The formation energy, mean nearest-neighbour distance, density and maximum atomic spin moment of 6 crystals that contain selenium were computed in SIESTA at the AM05 level and are listed here.

| crystal | formation energy (eV/atom) | mean nearest-neighbour distance (Å) | density (g/cm³) | max. spin moment of an atom (μB) |
|---|---|---|---|---|
| MnSe (zinc blende) | -0.10 | 2.54 | 4.41 | 4.552 |
| TaVSe5 (P2/m) | -0.30 | 2.44 | 5.45 | 0.911 |
| MnCdSeS (R3m) | -0.39 | 2.64 | 5.94 | 4.391 |
| MnZnSeS (R3m) | -0.40 | 2.56 | 5.53 | 4.350 |
| HfTiV2Se8 (Cmm2) | -0.82 | 2.45 | 6.05 | 1.170 |
| CaMnSeS (R3m) | -1.20 | 2.68 | 4.12 | 4.420 |

Of all entries, MnSe reaches the largest maximum atomic spin moment (4.552 μB) and TaVSe5 the smallest (0.911 μB). In most pairs, the crystal with the larger mean nearest-neighbour distance also has the larger maximum atomic spin moment. Compare MnCdSeS with MnSe: the mean nearest-neighbour distance is 2.64 Å against 2.54 Å, while the maximum atomic spin moment is 4.391 μB against 4.552 μB, so MnCdSeS has the smaller maximum atomic spin moment despite the larger mean nearest-neighbour distance. For the rest of the table the mean maximum atomic spin moment is 2.211 μB, compared with 4.387 μB for the 3 crystals that contain sulfur.